Crystals that contain cadmium: calculated band gaps

The following table gives calculated values for the band gaps of 16 crystals that contain cadmium. The calculations were carried out in VASP with r2SCAN+D3(BJ). These calculations start from crystal structures that had been relaxed with PBEsol. The column of mean atomic masses requires no calculation of this kind, since it is determined by the formula alone.

```
crystal,structure,mean atomic mass (u),band gap (eV)
NdCdAu,P6_3/mmc,151.21,0.000
CaCdPb,P-62m,119.90,0.000
CdHgTeS,P3m1,118.16,0.000
Cd3HgSe4,Pm,106.71,0.617
CdHgSeS,P3m1,106.01,0.275
Cd6TeSe5,R3,99.74,1.089
MgCdTe2,P3m1,97.98,1.929
RbCd4As3,R-3m,94.98,0.000
CaCdSn,P-62m,90.40,0.000
Cd2SeS,R3m,83.96,1.178
ZnCdSe2,R3m,83.93,1.242
CaCdGe,P-62m,75.04,0.000
MgCdSeS,P3m1,61.94,2.276
CdSnO3,Pnma,55.82,1.497
K4CdP2,R-3m,47.25,1.220
Li2CdGeO4,Pmn2_1,32.86,3.125
```

If we separate the 3 crystals that contain calcium from the rest, we find an average band gap of 0.000 eV for this group and 1.111 eV for the remaining crystals. There is a general tendency for the mean atomic mass to be lower where the band gap is larger.

The trend does not hold for Cd6TeSe5 and CaCdGe. Although the band gap of Cd6TeSe5 is larger (1.089 eV compared with 0.000 eV), its mean atomic mass of 99.74 u is higher than the 75.04 u of CaCdGe. The same kind of deviation appears for Cd3HgSe4 and CaCdSn. The band gap is larger for Cd3HgSe4 (0.617 eV) than for CaCdSn (0.000 eV), and yet Cd3HgSe4 has the higher mean atomic mass, 106.71 u compared with 90.40 u.